**Calculated density of states near the Fermi level and distance to the site's neighbours of point defects in crystals that contain ruthenium**

Calculations with PBEsol in the unnamed plane-wave code provided the density of states near the Fermi level and distance to the site's neighbours of 10 point defects in crystals that contain ruthenium, which are summarized in the table below.

| crystal | crystal structure | defect | DOS within 0.4 eV of the Fermi level (states/eV per atom) | mean distance to neighbours (Å) |
|---|---|---|---|---|
| HfRu | Cmmm | Au-doped, −2% biaxial strain in the (110) plane, cell of 32 atoms | 0.39 | 2.98 |
| ZrRuP | Pnma | 25% Hf | 0.54 | 2.83 |
| AlRu | CsCl type | 6.25% Gd | 0.71 | 2.80 |
| NbRu3 | Cu3Au type | 16.7% Co | 1.10 | 2.70 |
| Ru7Mo | Cmm2 | W-doped, cell of 32 atoms | 0.81 | 2.68 |
| Ru | hcp | 2.78% V | 0.81 | 2.66 |
| ThRu2 | I4_1/amd | Fe-doped, +1% biaxial strain in the (001) plane, cell of 24 atoms | 1.12 | 2.59 |
| RuO3 | P6_322 | S-doped, cell of 24 atoms | 0.49 | 1.97 |
| Sr2RuSnO6 | I4/m | Al-doped, cell of 40 atoms | 0.33 | 1.95 |
| Sr2RuO4 | I4/mmm | N-doped, cell of 35 atoms | 0.52 | 1.84 |

The density of states near the Fermi level ranges from 0.33 states/eV per atom for Al-doped Sr2RuSnO6 to 1.12 states/eV per atom for Fe-doped ThRu2. In this table, the distance to the site's neighbours and the density of states near the Fermi level show no clear relation to each other. Among the entries, 3 contain oxygen. Their mean density of states near the Fermi level is 0.45 states/eV per atom, compared with 0.78 states/eV per atom for the rest.